**Films with (001) faces: maximum atomic spin moment and work function**

The table lists maximum atomic spin moment and work function for 8 films with (001) faces, calculated with LDA in SIESTA. Structures had been relaxed with PBE before these calculations.

```
crystal,crystal structure,film,max. spin moment of an atom (μB),work function (eV)
CoAs(001),Pnma,8.8 Å,0.0,4.983
Ni(001),fcc,10.6 Å,0.7,4.979
Ni3Pt(001),C2/m,8.5 Å,0.8,5.375
Co3Ir2(001),Immm,19.4 Å,1.6,4.904
MnB(001),Pnma,6.2 Å,2.5,4.859
MnS2(001),Pa-3,11.0 Å,3.1,5.127
Fe2Au3(001),–,"10 Å, Fe at the surface",3.1,3.976
FeSiO3(001),C2/c,7.5 Å,3.8,5.305
```

The largest maximum atomic spin moment belongs to FeSiO3(001) (3.8 μB), the smallest to CoAs(001) (0.0 μB). In this table the work function and the maximum atomic spin moment show no clear relation.